Record of minimum optical phonon frequency, formation energy, maximum zone-centre phonon frequency without LO shift and density for crystals that contain zinc

Runs in UPET with PET-OMat-S gave the minimum optical phonon frequency, formation energy, maximum zone-centre phonon frequency without LO shift and density of the 9 crystals that contain zinc listed in the table.

| crystal | min. optical phonon at Γ (cm⁻¹) | formation energy (eV/atom) | max. phonon at Γ, no LO shift (cm⁻¹) | density (g/cm³) |
|---|---|---|---|---|
| Mg3Zn3N4 (P2/m) | 30 | −0.3429 | 677 | 4.341 |
| Zn2Be2Te2SeS (P3m1) | 37 | −0.4714 | 489 | 4.744 |
| ZnBeTeSe (P3m1) | 58 | −0.5606 | 495 | 5.032 |
| ZnCu2SnSe3S (Cm) | 59 | −0.4083 | 288 | 5.253 |
| MgZnIN (R3m) | 39 | −0.2972 | 322 | 5.472 |
| Zn3Ge2 (P4/mbm) | −45 | 0.2084 | 180 | 6.089 |
| MnZnSb2 (P4/nmm) | −66 | 0.1638 | 202 | 7.002 |
| Zn2Cu5 (R-3m) | 45 | −0.0288 | 239 | 8.527 |
| ZnNi (P4/mmm) | 213 | −0.2541 | 251 | 8.575 |

The formation energy ranged from −0.5606 eV/atom for ZnBeTeSe up to 0.2084 eV/atom for Zn3Ge2. In most cases, a crystal with a higher maximum zone-centre phonon frequency without LO shift showed a lower formation energy.

One case ran the other way: Mg3Zn3N4, with the higher maximum zone-centre phonon frequency without LO shift (677 cm⁻¹ against 489 cm⁻¹ for Zn2Be2Te2SeS), had a formation energy of −0.3429 eV/atom, higher than the −0.4714 eV/atom of Zn2Be2Te2SeS. For the 3 crystals that contain selenium, the mean formation energy came to −0.4801 eV/atom. For the remaining crystals it came to −0.0918 eV/atom.

Imaginary phonon frequencies were entered in the table as negative numbers. Any such entry showed that the structure was not stable in this form.